Survey of crystals of four elements with respect to density and density of states near the Fermi level

Calculations with r2SCAN+D3(BJ) in VASP were carried out for 10 crystals of four elements. The table gives the resulting density and density of states near the Fermi level.

| crystal | structure | density (g/cm³) | DOS within 0.2 eV of the Fermi level (states/eV per atom) |
|---|---|---|---|
| Ga2In2AsN3 | Pm | 5.7 | 0.10 |
| Ga2CuSiO6 | P-6m2 | 5.2 | 0.16 |
| HfWSe2S2 | P3m1 | 7.6 | 0.14 |
| NbPtTe2Se2 | Pm | 8.0 | 0.59 |
| TaWSe2S2 | P3m1 | 8.1 | 0.40 |
| TiMoSe2S2 | P3m1 | 5.1 | 0.26 |
| VPtTe2S2 | P2/m | 6.9 | 0.39 |
| TaReTe2S2 | P3m1 | 8.6 | 0.76 |
| NbWTe2Se2 | P3m1 | 8.0 | 0.53 |
| MgHg2SnO5 | P3m1 | 8.5 | 0.45 |

As a rule, the crystals whose density is higher are also those whose density of states near the Fermi level is higher. The tendency is not without exceptions. Not every pair follows the trend, however. Ga2In2AsN3 has a higher density than TiMoSe2S2, with 5.7 g/cm³ compared with 5.1 g/cm³, but its density of states near the Fermi level of 0.10 states/eV per atom is lower than the 0.26 states/eV per atom of TiMoSe2S2. No crystal in the table exceeds the density of states near the Fermi level of TaReTe2S2, which is 0.76 states/eV per atom, and none falls below that of Ga2In2AsN3, which is 0.10 states/eV per atom.